Calculated bulk modulus, volume per atom and Young's modulus for crystals of three elements

For 7 crystals of three elements, the bulk modulus, volume per atom and Young's modulus given here come from PBE calculations run in CP2K 2026.2. The mean atomic mass is not a calculated result but follows from the formula.

```
crystal          structure  bulk modulus (GPa)  volume per atom (Å³)  mean atomic mass (u)  Young's modulus (GPa)
B2PN                   R3m               212.3                   8.9                    17                    433
MgTlH3    cubic perovskite                37.7                  13.5                    46                     68
Hf2SiC              P4/mmm               156.1                  15.8                    99                    245
SrTiSi2             Pmc2_1                56.7                  22.6                    48                     83
Si6Ge5Sn              P31m                69.8                  23.0                    54                    125
Pb3SeS2              P-3m1                51.0                  28.0                   127                     76
Sr2SeS              P4/mmm                43.9                  29.7                    72                     73
```

Among these crystals, the largest volume per atom belongs to Sr2SeS and the smallest volume per atom to B2PN. Crystals with a larger volume per atom mostly have a higher mean atomic mass as well, though not without exception. Si6Ge5Sn and Hf2SiC go against this tendency: Si6Ge5Sn has the larger volume per atom (23.0 Å³ against 15.8 Å³), yet its mean atomic mass is lower (54 u against 99 u).